For each of 19 point defects in crystals that contain oxygen, the maximum atomic spin moment and gap between filled and empty levels given in the table were obtained from r2SCAN calculations carried out with the unnamed plane-wave code. The calculations were performed on structures that had been relaxed with PBE beforehand.

| crystal | crystal structure | defect | max. spin moment of an atom (μB) | gap between filled and empty levels (eV) |
|---|---|---|---|---|
| Sc2P3H3O9 | P6_3/m | H vacancy, cell of 33 atoms | 0.102 | 2.405 |
| Zn6CdO7 | C2/m | Zn vacancy (site 2 of 3), cell of 41 atoms | 0.133 | 0.000 |
| ZrHfTi2O8 | P2 | Cu interstitial, cell of 37 atoms | 0.144 | 0.000 |
| Si2GeO6 | C2 | In-doped, cell of 36 atoms | 0.169 | 0.046 |
| In2O3 | Pbca | Zn-doped, cell of 40 atoms | 0.183 | 0.000 |
| LaYAl2O6 | Imm2 | Hg-doped, cell of 40 atoms | 0.225 | 0.288 |
| RbNaH2O2 | Pm | N-doped, +1% biaxial strain in the (001) plane, cell of 36 atoms | 0.239 | 1.791 |
| La4Ti3O12 | R-3 | Zr-doped, cell of 38 atoms | 0.292 | 0.000 |
| SiO2 | P1 | As-doped, cell of 24 atoms | 0.325 | 1.895 |
| HfZn2SnO6 | R3 | Ag-doped, cell of 40 atoms | 0.388 | 0.000 |
| YTaO4 | P2_1 | Y vacancy, cell of 23 atoms | 0.407 | 0.785 |
| Na2LiRh3O6 | C2/m | F-doped, cell of 36 atoms | 0.479 | 0.660 |
| Zn2Al3InO8 | Cm | Al vacancy (site 2 of 3), cell of 27 atoms | 0.481 | 0.000 |
| AlInO3 | R3m | Al vacancy, cell of 34 atoms | 0.583 | 0.491 |
| MgZnO2 | Cm | N-doped, cell of 32 atoms | 0.587 | 0.954 |
| GeSnO4 | P2_1/c | Ge vacancy, cell of 35 atoms | 0.591 | 0.075 |
| AlGa3O6 | Cm | Al vacancy, cell of 39 atoms | 0.607 | 0.312 |
| LiCoO2 | R-3m | H interstitial, +2% biaxial strain in the (0001) plane, cell of 29 atoms | 2.561 | 0.317 |
| MnO | R-3m | O interstitial, +4.5% biaxial strain in the (0001) plane, cell of 33 atoms | 4.105 | 1.155 |

Taken across the table, maximum atomic spin moment and gap between filled and empty levels vary without any evident pattern between them.